**Computed volume per atom and density for crystals of space group P4/mmm**

Here we summarize PBE calculations in VASP of the volume per atom and density for 6 crystals of space group P4/mmm. Unlike the other columns, the mean atomic mass is taken from the formula rather than calculated.

| crystal | volume per atom (Å³) | density (g/cm³) | mean atomic mass (u) |
|---|---|---|---|
| Co2RuSi3 | 11.4 | 7.35 | 50.5 |
| Al2H | 14.2 | 2.14 | 18.3 |
| Ta2GeO | 15.3 | 12.20 | 112.6 |
| Na2F | 20.2 | 1.78 | 21.7 |
| Be2SbP3 | 21.1 | 3.06 | 38.8 |
| Li2Mo3Sb | 23.2 | 5.05 | 70.6 |

Of all the crystals listed, Ta2GeO has the highest density (12.20 g/cm³) and Na2F the lowest (1.78 g/cm³). On the whole, a higher density goes with a higher mean atomic mass, but not in every case. The trend does not hold for Co2RuSi3 and Li2Mo3Sb. With 7.35 g/cm³ against 5.05 g/cm³, Co2RuSi3 has the higher density, and still its mean atomic mass, at 50.5 u, is lower than that of Li2Mo3Sb, at 70.6 u. For Li2Mo3Sb the atoms are heavier than for Co2RuSi3, but the volume per atom is larger as well, 23.2 Å³ against 11.4 Å³. This extra room is what makes Li2Mo3Sb the less dense crystal.

PBE tends to give slightly larger volumes than measurements do, and hence slightly lower densities.